Young's modulus, longitudinal speed of sound and density for crystals of space group Cmc2_1

This section collects Young's modulus, longitudinal speed of sound and density for 13 crystals of space group Cmc2_1. All values are my own PET-MAD-S 1.6 results from UPET.

| crystal | Young's modulus (GPa) | longitudinal speed of sound (km/s) | density (g/cm³) |
|---|---|---|---|
| In2BN3 | 253 | 6.950 | 6.91 |
| SiGe3Sn2 | 92 | 4.572 | 5.13 |
| Ba2YScSe5 | 58 | 3.812 | 4.96 |
| BaSrSi2N4 | 86 | 5.500 | 4.82 |
| Li2La2Si2Ge | 98 | 4.943 | 4.67 |
| Si2Ge3Sn | 108 | 5.219 | 4.62 |
| Si3Ge2C | 186 | 7.280 | 3.99 |
| Ga2BP3 | 176 | 7.047 | 3.98 |
| CsKSe3 | 23 | 2.643 | 3.89 |
| Si3GeC2 | 277 | 8.973 | 3.87 |
| Mg3Se2S | 48 | 5.065 | 2.90 |
| K2SeS2 | 29 | 3.648 | 2.61 |
| Li2S3 | 39 | 4.923 | 1.93 |

On the whole, the Young's modulus rises with the longitudinal speed of sound, though not for every pair. Mg3Se2S and SiGe3Sn2 go against this: Mg3Se2S has the higher longitudinal speed of sound of the two (5.065 km/s against 4.572 km/s), yet its Young's modulus is lower (48 GPa against 92 GPa). Averaged over the 4 crystals that contain selenium, the Young's modulus is 40 GPa. For the rest it is 146 GPa.

Whether all of these crystals can be made is not something these calculations show. Some of them exist only on paper.